## Computed net spin moment per atom and volume per atom across crystals that contain tellurium

This table gathers calculated values of net spin moment per atom and volume per atom for 14 crystals that contain tellurium. The calculations used PBE+D3(BJ) and were run in the unnamed code.

```
crystal,net moment per atom (μB),volume per atom (Å³)
LaTbTe6 (Amm2),0.75,30.140
MnBi2Te4 (R-3m),0.71,30.534
LaNdTe6 (Amm2),0.38,30.593
V2Te3Se (P-3m1),0.28,22.747
V2TeSeS2 (P3m1),0.28,18.889
V2Te2SeS (P3m1),0.26,20.790
V2TeS3 (P3m1),0.25,18.144
VMoTe2SeS (P3m1),0.13,20.887
VMoTe2S2 (P3m1),0.12,20.399
ZrHf2VTe8 (P-3m1),0.11,27.242
ReTeSe (P-6m2),0.10,21.559
LaCeTe6 (Amm2),0.08,30.495
Ta3VTe8 (P3m1),0.06,24.952
Re2TeSe3 (P3m1),0.06,20.430
```

In this table, the net spin moment per atom and the volume per atom show no clear relation.